This table holds calculated change in volume per atom and distance to the site's neighbours for 8 point defects in crystals that contain selenium. The method is PBE+D3(BJ), the program VASP 6.6.1.

| crystal | crystal structure | defect | change in volume (%) | mean distance to neighbours (Å) |
|---|---|---|---|---|
| MoSeS | C2/m | Sn-doped, cell of 24 atoms | 3.6 | 2.60 |
| NbWTeSe3 | P3m1 | Ta-doped, cell of 24 atoms | 0.1 | 2.67 |
| WMoTe2Se2 | P-6m2 | 12.5% Bi, +1.2% biaxial strain in the (0001) plane | 0.8 | 2.87 |
| Sb2Te2Se | R-3m | 25% P, +2% biaxial strain in the (0001) plane | −6.6 | 2.75 |
| Sn2Se3S | P-3m1 | 25% Nb | −4.6 | 2.65 |
| In2SeS | P-6m2 | 6.25% Cd | −0.3 | 2.61 |
| HfTiSe2S2 | P-3m1 | Nb-doped, cell of 24 atoms | −2.3 | 2.60 |
| Sb2TeSe2 | R3m | 25% Bi, +2% biaxial strain in the (0001) plane | −0.6 | 3.03 |

Sorting by change in volume per atom leaves the distance to the site's neighbours without any clear pattern.